### Calculated outward shift of the neighbours, density of states near the Fermi level and defect formation energy for point defects in crystals that contain nitrogen

Listed below are the outward shift of the neighbours, density of states near the Fermi level and defect formation energy of 7 point defects in crystals that contain nitrogen. All values were calculated with r2SCAN+D3(BJ)-ATM using the unnamed plane-wave code.

| crystal | crystal structure | defect | mean outward shift of neighbours (Å) | DOS within 0.4 eV of the Fermi level (states/eV per atom) | defect formation energy (eV) |
|---|---|---|---|---|---|
| Ta2Nb3N5 | P-6m2 | N vacancy (site 3 of 3), cell of 39 atoms | 0.013 | 0.170 | 5.029 |
| Zr3InN2 | P6_3/mmc | N vacancy, cell of 35 atoms | 0.063 | 0.460 | 3.942 |
| NbVN2 | P-6 | Nb vacancy (site 1 of 3), cell of 35 atoms | 0.099 | 0.203 | 2.953 |
| Ti5Ge3N | P6_3/mcm | Ti vacancy (8-fold site), cell of 35 atoms | −0.077 | 0.581 | 2.425 |
| Zr3CN | R-3 | C-on-N antisite, cell of 30 atoms | 0.017 | 0.584 | 2.119 |
| In8As5N3 | I-4m2 | As vacancy (site 1 of 2), cell of 31 atoms | −0.121 | 0.157 | 1.529 |
| NbN | NiAs type | Nb vacancy, cell of 35 atoms | 0.092 | 0.235 | −0.197 |

A defect formation energy of 5.029 eV is calculated for the N vacancy in Ta2Nb3N5, the highest value in the table. The lowest, −0.197 eV, belongs to the Nb vacancy in NbN. Sorting by the defect formation energy does not bring the outward shift of the neighbours into any recognisable order. All defects are taken as neutral. Their energies are given for atoms exchanged with the pure elements.